**Calculated surface energy and mean nearest-neighbour distance for films with (110) faces**

The table below contains 12 films with (110) faces. For each of them it gives the surface energy and mean nearest-neighbour distance, which were calculated with MACE-MPA-0 using MACE.

| crystal | crystal structure | film | surface energy (J/m²) | mean nearest-neighbour distance (Å) |
|---|---|---|---|---|
| MgSnAs2(110) | I-42d | 4.3 Å | 0.47 | 2.60 |
| Pt(110) | fcc | 15.2 Å | 2.07 | 2.75 |
| Fe2CoNi(110) | Pmmm | 6.2 Å | 2.03 | 2.47 |
| InN(110) | zinc blende | 10.7 Å | 1.28 | 2.15 |
| PtSi(110) | Pnma | 9.1 Å | 1.44 | 2.41 |
| FeRu(110) | CsCl type | 6.3 Å | 2.17 | 2.54 |
| MnNiSb(110) | half-Heusler | 4.1 Å | 1.06 | 2.47 |
| TiSnS4(110) | Imma | 10.2 Å | 0.32 | 2.39 |
| TiCo2Sn(110) | Heusler | 4.2 Å | 1.43 | 2.40 |
| InAs(110) | zinc blende | 4.3 Å | 0.40 | 2.62 |
| HgSe(110) | zinc blende | 11.1 Å | 0.13 | 2.67 |
| MgCdTe2(110) | I-42d | 6.9 Å | 0.24 | 2.78 |

There is no clear connection between the surface energy and the mean nearest-neighbour distance among these crystals. Of all crystals in the table, FeRu(110) has the highest surface energy (2.17 J/m²) and HgSe(110) the lowest (0.13 J/m²).